For 9 crystals of space group P4mm, densities of states near the Fermi level were calculated with LDA using Quantum ESPRESSO 7.5 and are tabulated below. All calculations used structures relaxed earlier with rev-vdW-DF2. The formula alone gives the mean atomic mass. It is not a calculated result.

| crystal | mean atomic mass (u) | DOS within 0.2 eV of the Fermi level (states/eV per atom) |
|---|---|---|
| ZnSnS2 | 62.05 | 0.20 |
| HgSnS2 | 95.86 | 0.20 |
| Cd3SnTe2Se2 | 108.64 | 0.27 |
| Fe2AsCl | 55.52 | 0.49 |
| RuBiO3 | 71.61 | 0.52 |
| CoRhSb2O6 | 50.14 | 0.60 |
| InAuO2 | 85.95 | 0.61 |
| Fe2SeS | 55.68 | 0.64 |
| TlAuO2 | 108.34 | 0.71 |

The mean atomic mass does not follow the density of states near the Fermi level in any clear way here. For the 3 crystals that contain tin, the density of states near the Fermi level averages 0.22 states/eV per atom. The remaining crystals average 0.59 states/eV per atom.